Here we list volume per atom and net spin moment per atom for 20 crystals that contain nickel. The calculations used PBE and were run in the unnamed plane-wave code. The mean atomic mass is given by the formula of each crystal. It is not a result of the calculations.

\begin{tabular}{lrrrr}
\hline
crystal & structure & volume per atom (Å³) & net moment per atom (μB) & mean atomic mass (u) \\
\hline
Cr3NiC4 & Pmmm & 8.558 & 0.486 & 32.84 \\
Fe5Ni3B4 & Pm & 8.970 & 0.876 & 41.55 \\
NiO & NiAs type & 9.288 & 0.000 & 37.35 \\
MnZnNiO4 & Imma & 10.344 & 0.143 & 34.72 \\
MnNi3 & P4/mmm & 11.042 & 0.811 & 57.75 \\
Fe2CoNi5 & Pmmm & 11.116 & 1.316 & 58.01 \\
MnFe4Ni11 & Cm & 11.269 & 1.315 & 57.75 \\
Fe2Ni & I4/mmm & 11.453 & 1.881 & 56.79 \\
Fe4Ni3 & R-3m & 11.456 & 1.748 & 57.07 \\
Fe3Ni2 & C2/m & 11.484 & 1.818 & 56.98 \\
FeCoNiPd & R3m & 12.462 & 1.352 & 69.97 \\
Fe3Ni2Pd4Si3 & P-3m1 & 13.083 & 0.810 & 66.24 \\
Fe3NiPt2 & C2/m & 13.252 & 1.620 & 102.73 \\
Ba2YNi4O8 & Cmmm & 13.343 & 0.121 & 48.42 \\
V2CoNiSi2 & P-4m2 & 13.472 & 0.120 & 45.95 \\
Fe3Co4Ni2Sn3 & P-3m1 & 13.493 & 1.192 & 73.07 \\
Ti3Co2NiGe3 & Amm2 & 13.873 & 0.104 & 59.78 \\
NiSnBi2O6 & Cm & 14.295 & 0.198 & 69.14 \\
Sc2Ni2I3N3 & P-6m2 & 19.210 & 0.131 & 63.00 \\
Pr2Ni2I & P6\_3/mmc & 25.644 & 1.032 & 105.22 \\
\hline
\end{tabular}

The table shows a trend. Where the mean atomic mass is higher, the volume per atom is mostly larger. One exception is Fe2CoNi5. It has a higher mean atomic mass than V2CoNiSi2 (58.01 u against 45.95 u), but its volume per atom is smaller (11.116 Å³ against 13.472 Å³).

Likewise, Fe3NiPt2 has a higher mean atomic mass than Sc2Ni2I3N3, 102.73 u against 63.00 u, but a smaller volume per atom, 13.252 Å³ against 19.210 Å³. The volume per atom is largest for Pr2Ni2I and smallest for Cr3NiC4. The values are 25.644 Å³ and 8.558 Å³.